## A comparison of mean nearest-neighbour distance, surface energy and work function for films with (001) faces

In the following table I have gathered the mean nearest-neighbour distance, surface energy and work function of 8 films with (001) faces, which were obtained from PBE calculations carried out in Quantum ESPRESSO 7.5.

| crystal | crystal structure | film | mean nearest-neighbour distance (Å) | surface energy (J/m²) | work function (eV) |
|---|---|---|---|---|---|
| Pt(001) | fcc | 9.9 Å | 2.7752 | 1.856 | 5.66 |
| Au(001) | fcc | 8.3 Å | 2.9172 | 0.896 | 5.07 |
| Al4Ni3(001) | C2/m | 9.1 Å | 2.4007 | 1.396 | 4.44 |
| Cd(001) | fcc | 13.5 Å | 3.1790 | 0.484 | 4.17 |
| Sn(001) | I4_1/amd | 11.3 Å | 3.0141 | 0.407 | 4.06 |
| NbB(001) | Cmcm | 7.9 Å | 2.0650 | 3.221 | 3.46 |
| Zr2HfN3(001) | Immm | 4.9 Å | 2.2176 | 2.589 | 3.20 |
| LaSe(001) | rock salt | 15.3 Å | 3.0016 | 0.445 | 2.52 |

The mean nearest-neighbour distance and the surface energy appear to be inversely linked, since a larger mean nearest-neighbour distance generally comes with a lower surface energy in this set. An example that breaks the trend is Pt(001), whose mean nearest-neighbour distance of 2.7752 Å is larger than the 2.4007 Å of Al4Ni3(001), but whose surface energy of 1.856 J/m² is higher than the 1.396 J/m² of Al4Ni3(001). Of all the crystals in the table, Cd(001) has the largest mean nearest-neighbour distance at 3.1790 Å, while NbB(001) has the smallest mean nearest-neighbour distance at 2.0650 Å.